Calculations with r2SCAN in VASP provided the band gap and effective electron mass of the 8 crystals of space group Cm in the table. Prior to these calculations, the crystal structures were relaxed with PBEsol. The mean atomic mass in the table is determined by the composition alone and is not an output of the calculations.

<table>
<tr><th>crystal</th><th>band gap (eV)</th><th>electron mass (mₑ)</th><th>mean atomic mass (u)</th></tr>
<tr><td>WGeO5</td><td>2.4</td><td>1.49</td><td>48</td></tr>
<tr><td>GaAl3N4</td><td>4.1</td><td>0.28</td><td>26</td></tr>
<tr><td>AlGa2In2P5</td><td>1.8</td><td>0.34</td><td>55</td></tr>
<tr><td>Al5In3Sb2As2P4</td><td>1.0</td><td>0.17</td><td>62</td></tr>
<tr><td>Sn3TeSe4S</td><td>0.6</td><td>0.29</td><td>92</td></tr>
<tr><td>Si4Ge5Sn</td><td>0.5</td><td>0.25</td><td>59</td></tr>
<tr><td>Zn5Se2S3</td><td>2.2</td><td>0.18</td><td>58</td></tr>
<tr><td>Al2Ga4SbAs5</td><td>0.6</td><td>0.07</td><td>69</td></tr>
</table>

The band gap tends to decrease as the mean atomic mass increases: crystals whose mean atomic mass is higher mostly have a smaller band gap. Compared with Si4Ge5Sn, Sn3TeSe4S has a higher mean atomic mass (92 u against 59 u) and nevertheless a larger band gap (0.6 eV against 0.5 eV). The largest band gap in the table is found for GaAl3N4, with 4.1 eV. The smallest band gap is that of Si4Ge5Sn, with 0.5 eV. For Si4Ge5Sn and Zn5Se2S3, the mean atomic mass differs only slightly (59 u against 58 u), whereas the band gap differs considerably (0.5 eV against 2.2 eV).